**Density of states near the Fermi level, degree of spin polarisation near the Fermi level and maximum atomic spin moment of crystals that contain arsenic**

We report the density of states near the Fermi level, degree of spin polarisation near the Fermi level and maximum atomic spin moment of 6 crystals that contain arsenic. The values were obtained from r2SCAN calculations in VASP 6.6.1. The geometries come from an earlier relaxation with PBEsol. The column for mean atomic mass is derived from the formula, not from the calculations.

| crystal | structure | mean atomic mass (u) | DOS within 0.2 eV of the Fermi level (states/eV per atom) | degree of spin polarisation (%) | max. spin moment of an atom (μB) |
|---|---|---|---|---|---|
| SrLiMnAs2 | I-4m2 | 59.87 | 0.175 | 93.20 | 3.899 |
| CrAs | NiAs type | 63.46 | 0.489 | 42.60 | 2.896 |
| Co2As | P4/nmm | 64.26 | 0.662 | 60.39 | 1.409 |
| SmMn2AlAs | I4mm | 72.43 | 1.411 | 36.07 | 5.228 |
| GdAs | NiAs type | 116.09 | 0.094 | 78.85 | 6.801 |
| GdAs | rock salt | 116.09 | 0.066 | 64.41 | 6.786 |

Across the table, the degree of spin polarisation near the Fermi level spans from 36.07 % for SmMn2AlAs up to 93.20 % for SrLiMnAs2. The degree of spin polarisation near the Fermi level mostly decreases as the density of states near the Fermi level increases, so a higher density of states near the Fermi level usually means a lower degree of spin polarisation near the Fermi level. SrLiMnAs2 and GdAs (rock salt) run against this tendency. SrLiMnAs2 has the higher density of states near the Fermi level of the two (0.175 states/eV per atom against 0.066 states/eV per atom), yet its degree of spin polarisation near the Fermi level is higher (93.20 % against 64.41 %).